In this example we consider 11 point defects in crystals that contain oxygen. For each of them the gap between filled and empty levels and distance to the site's neighbours were calculated at the r2SCAN+D3(BJ) level using the unnamed code, and the results are collected in the following table.

```
crystal,crystal structure,defect,gap between filled and empty levels (eV),mean distance to neighbours (Å)
Ba2LaTaO6,R-3,"Ti-doped, cell of 40 atoms",0.00,1.97
Ba2ScTaO6,P4/mmm,"N-doped, cell of 40 atoms",0.00,1.98
Al2O3,R-3c,"P-doped, cell of 40 atoms",1.50,2.18
Ta2VO6,P4_2/mnm,"F-doped, cell of 36 atoms",0.29,2.19
TiO2,I4_1/amd,"Na-doped, cell of 54 atoms",1.28,2.27
LiNbO3,R3c,12.5% Cu,1.62,2.37
Li7TaO6,R3,"Se-doped, cell of 56 atoms",3.86,2.37
Ti4Bi2O11,C2/m,"Se-doped, cell of 34 atoms",2.34,2.49
CaSnO3,R-3,"S-doped, cell of 40 atoms",3.29,2.51
TaBiO4,P-1,"Se-doped, cell of 24 atoms",2.35,2.54
SrCaTi2O6,I-42m,"Ba-doped, cell of 40 atoms",2.59,2.78
```

Of the crystals in the table, Ba-doped SrCaTi2O6 has the largest distance to the site's neighbours, 2.78 Å, and Ti-doped Ba2LaTaO6 has the smallest, 1.97 Å. When we compare gap between filled and empty levels and distance to the site's neighbours, we find that the two tend to rise together: a larger gap between filled and empty levels mostly goes with a larger distance to the site's neighbours. Not every crystal fits this picture. For Se-doped Li7TaO6 the gap between filled and empty levels is 3.86 eV, which is larger than the 2.35 eV of Se-doped TaBiO4, but for Se-doped TaBiO4 the distance to the site's neighbours is 2.54 Å, and that of Se-doped Li7TaO6, 2.37 Å, is smaller. It is useful to divide the table into two groups. For the 3 crystals that contain titanium, the mean distance to the site's neighbours is 2.51 Å. For the other crystals it is 2.26 Å.